### Computed minimum optical phonon frequency and band gap of crystals that contain calcium

PBE calculations in VASP supplied the minimum optical phonon frequency and band gap of the 9 crystals that contain calcium in the following table.

```
crystal    structure  min. optical phonon at Γ (cm⁻¹)  band gap (eV)
CaSi            Cmcm                           144.53            0.0
CaAl2C2         P2/m                           157.84            0.0
Ca4AsPI2        C2/m                            51.80            1.6
CaMoO4        I4_1/a                           110.66            3.4
CaTi2PbO6       Pmm2                            78.14            2.3
Ca3SbN         Pm-3m                           104.38            0.4
CaFe2AsP        I4mm                           171.88            0.0
CaZrSeC         P3m1                           103.13            1.1
RbCaIBr2        Pmma                           -29.13            3.5
```

On the whole, the minimum optical phonon frequency is lower where the band gap is larger. The tendency fails for CaMoO4 relative to Ca4AsPI2: the band gap is larger for CaMoO4 (3.4 eV, as against 1.6 eV), whereas the minimum optical phonon frequency is higher (110.66 cm⁻¹, as against 51.80 cm⁻¹). Band gaps calculated with PBE are usually smaller than measured ones. Where the table gives a negative phonon frequency, this is taken to be an imaginary one, signifying that the structure cannot be regarded as stable in this form.